Calculated values of volume per atom and shear modulus across crystals of space group Pm

Below we give the volume per atom and shear modulus for 15 crystals of space group Pm, as calculated with PET-OMat-S in UPET. The mean atomic mass column reflects the composition only and is not a result of the calculations.

| crystal | mean atomic mass (u) | volume per atom (Å³) | shear modulus (GPa) |
|---|---|---|---|
| Ni3OsB4 | 51.2 | 8.617 | 94.81 |
| Ta4W2CN5 | 97.8 | 11.400 | 163.66 |
| TaNb2W5C6 | 97.0 | 11.810 | 127.71 |
| ScInN2 | 46.9 | 12.284 | 100.84 |
| TiNb5CrWC4 | 66.4 | 13.360 | 102.85 |
| MnCrNi2As2 | 62.4 | 13.407 | 24.66 |
| Ni3PdIr4Si5Ge3 | 88.1 | 14.377 | 67.60 |
| Pd8Si3Ge | 84.0 | 14.745 | 38.05 |
| NiPd3Pt4Si8 | 86.4 | 14.858 | 62.40 |
| Zr2HfNbW4Si8 | 88.4 | 15.594 | 89.17 |
| Zr3HfSi4 | 70.6 | 17.577 | 87.17 |
| AlIn3SbN3 | 66.9 | 17.827 | 35.38 |
| Mg2ZnCdS4 | 44.3 | 23.087 | 21.43 |
| EuGa2Se2S2 | 73.4 | 25.436 | 19.23 |
| Sn6Pb2Te2Se5S | 113.0 | 29.974 | 10.32 |

The shear modulus ranges from 10.32 GPa for Sn6Pb2Te2Se5S to 163.66 GPa for Ta4W2CN5. The volume per atom and the shear modulus run in opposite directions: where the volume per atom is larger, the shear modulus is usually lower. Compared with MnCrNi2As2, Zr3HfSi4 has a larger volume per atom (17.577 Å³ against 13.407 Å³), yet a higher shear modulus (87.17 GPa against 24.66 GPa), contrary to the trend. We split the table into the 3 crystals that contain carbon and the others. Their mean shear modulus is 131.41 GPa and 54.26 GPa, respectively.